The table below gives density and bulk modulus for 7 crystals that contain palladium, calculated with r2SCAN using VASP 6.6.1.

```
crystal               density (g/cm³)  bulk modulus (GPa)
PdTe (zinc blende)               7.22               75.86
Mg2Pd (antifluorite)             4.19               62.18
PdSi (Pmmn)                      7.85              165.01
NiPd2Sn (P4/mmm)                10.80              172.93
ScPd (CsCl type)                 7.01              123.47
Zr3Pd5 (P4/mmm)                  9.51              160.22
AlPd (CsCl type)                 7.79              172.73
```

The density ranges from 4.19 g/cm³ for Mg2Pd to 10.80 g/cm³ for NiPd2Sn. Across the table, a higher density tends to go with a higher bulk modulus. Zr3Pd5 and AlPd are an example where the tendency fails: the density of Zr3Pd5 is higher (9.51 g/cm³ against 7.79 g/cm³), and still its bulk modulus, 160.22 GPa, is lower than the 172.73 GPa found for AlPd.